We calculated the Fermi velocity and density of states near the Fermi level of 8 crystals that contain indium with PBEsol in PySCF 2.15.1 and give the results in the table. Structural relaxation was done first, with r2SCAN, and the calculations here were run on the resulting structures. The mean atomic mass is not a calculated result. It follows directly from the formula.

```
crystal   structure  mean atomic mass (u)  mean Fermi velocity (×10⁵ m/s)  DOS within 0.2 eV of the Fermi level (states/eV per atom)
GaInSbP        P3m1                 84.32                           3.521                                                      0.173
InBSb2         P3m1                 92.29                           4.504                                                      0.247
LaInN2       P4/mmm                 70.44                           3.081                                                      0.348
InAgSe2        R-3m                 95.16                           4.256                                                      0.351
InCuPd2     Heusler                 97.80                           7.992                                                      0.410
In3Cu    Cu3Au type                102.00                          12.941                                                      0.436
InSb      rock salt                118.29                          10.230                                                      0.632
MnIn2        P4/mmm                 94.86                           4.982                                                      0.661
```

The Fermi velocity ranges from 3.081 ×10⁵ m/s for LaInN2 up to 12.941 ×10⁵ m/s for In3Cu. Sorting by Fermi velocity roughly sorts by mean atomic mass as well, in the same direction. This does not hold for InBSb2 against InAgSe2. With 4.504 ×10⁵ m/s its Fermi velocity is higher than the 4.256 ×10⁵ m/s of InAgSe2, but its mean atomic mass is lower: 92.29 u compared with 95.16 u.